This exercise uses 14 crystals that contain sulfur. Their density, formation energy and volume per atom come from calculations with rev-vdW-DF2 in VASP 6.6.1.

```
crystal      structure  density (g/cm³)  formation energy (eV/atom)  volume per atom (Å³)
ZrMoS4           P-6m2             4.39                      −1.190                19.884
Cr2SBr2O          Pmm2             4.28                      −1.060                20.156
TiSnS4           P-3m1             3.88                      −0.957                21.025
ScGeSbS4           R3m             3.93                      −0.932                22.214
TiPtSe2S2        P-3m1             6.34                      −0.876                20.311
Nb2Mo2Se7S        P3m1             6.37                      −0.811                20.911
TiSn2S6          P-31m             4.03                      −0.751                21.885
SiSbS3             R-3             3.51                      −0.504                23.263
In6Se5S             Cm             5.26                      −0.501                29.346
GeSnS2              P1             4.66                      −0.493                22.772
In2CuS4         P6_3mc             4.47                      −0.465                22.351
Bi5SbTe2S7          Cm             6.55                      −0.403                27.823
Pt3Te2Se2S2       P3m1             9.31                      −0.355                21.047
PbTe3S              Cm             6.52                      −0.085                31.683
```

Sort the crystals by formation energy. The volume per atom then mostly grows as well. So a higher formation energy tends to mean a larger volume per atom. Compare Pt3Te2Se2S2 and SiSbS3. The formation energy is higher for Pt3Te2Se2S2, −0.355 eV/atom against −0.504 eV/atom. Still, the volume per atom of Pt3Te2Se2S2 is smaller, 21.047 Å³ against 23.263 Å³. Of all the crystals, PbTe3S has the highest formation energy. It is −0.085 eV/atom. At the other end stands ZrMoS4, with −1.190 eV/atom. In6Se5S and GeSnS2 are almost alike in formation energy, with −0.501 eV/atom and −0.493 eV/atom. In volume per atom they are clearly apart, with 29.346 Å³ and 22.772 Å³.